## Table of mean nearest-neighbour distance and density for crystals of space group Fmmm that contain silicon

This entry covers 13 crystals of space group Fmmm that contain silicon. Their mean nearest-neighbour distance and density were calculated with PBE, using VASP.

| crystal | mean nearest-neighbour distance (Å) | density (g/cm³) |
|---|---|---|
| ZrSiO4 | 1.7359 | 2.09 |
| SiGeO4 | 1.6556 | 2.31 |
| SnSiO4 | 1.7212 | 2.50 |
| CaSi4 | 2.6115 | 2.70 |
| SiGe | 2.4110 | 3.60 |
| Ti4Si3Ge | 2.6387 | 4.82 |
| Si6GeSnO16 | 1.8056 | 4.83 |
| Ti6TaNbSi8 | 2.5999 | 5.44 |
| VMo2Si6 | 2.5887 | 5.68 |
| HfTi3Si2Ge2 | 2.6634 | 6.69 |
| NbW2Si6 | 2.6382 | 8.28 |
| W2MoSi6 | 2.6073 | 8.55 |
| VW2Si4Ge2 | 2.6187 | 8.89 |

Sorting by density roughly sorts by mean nearest-neighbour distance in the same direction. The match is not exact. W2MoSi6 and Ti4Si3Ge do not fit the tendency. The density is 8.55 g/cm³ for W2MoSi6 and 4.82 g/cm³ for Ti4Si3Ge. The mean nearest-neighbour distance is 2.6073 Å for W2MoSi6 and 2.6387 Å for Ti4Si3Ge, so the mean nearest-neighbour distance of W2MoSi6 is smaller. One more exception comes from Si6GeSnO16 and CaSi4. Although the density of Si6GeSnO16 is higher at 4.83 g/cm³, compared with 2.70 g/cm³ for CaSi4, the mean nearest-neighbour distance of Si6GeSnO16 is smaller at 1.8056 Å, compared with 2.6115 Å for CaSi4.

Whether each of these crystals can be made is not shown by the calculations. Some are known only in theory.